I computed the minimum direct gaps of 9 crystals that contain zirconium at the PBEsol level with GPAW, and the table below summarizes the values. The structures used here are those obtained from an earlier relaxation with PBE. I derived the mean atomic mass from the chemical formula, not from the calculations.

\begin{tabular}{lrr}
\hline
crystal & minimum direct gap (eV) & mean atomic mass (u) \\
\hline
ZrHfO4 (R-3m) & 3.51 & 55.62 \\
BaSrZrTiO6 (Pmmm) & 2.33 & 46.00 \\
ZrSiN2O (Cc) & 3.27 & 32.66 \\
KZrAgS3 (Cmcm) & 0.79 & 55.73 \\
KZrCuS3 (Cmcm) & 0.58 & 48.34 \\
ZrHfO4 (Cmmm) & 3.52 & 55.62 \\
ZrGeO4 (I-4m2) & 3.07 & 37.98 \\
BaSrZr2O6 (Amm2) & 3.44 & 50.34 \\
Y2Zr2O7 (Fd-3m) & 2.81 & 42.93 \\
\hline
\end{tabular}

I could not identify a clear trend linking the minimum direct gaps to the mean atomic masses in this set. Of the crystals in the table, ZrHfO4 (Cmmm) has the largest minimum direct gap (3.52 eV) and KZrCuS3 the smallest (0.58 eV).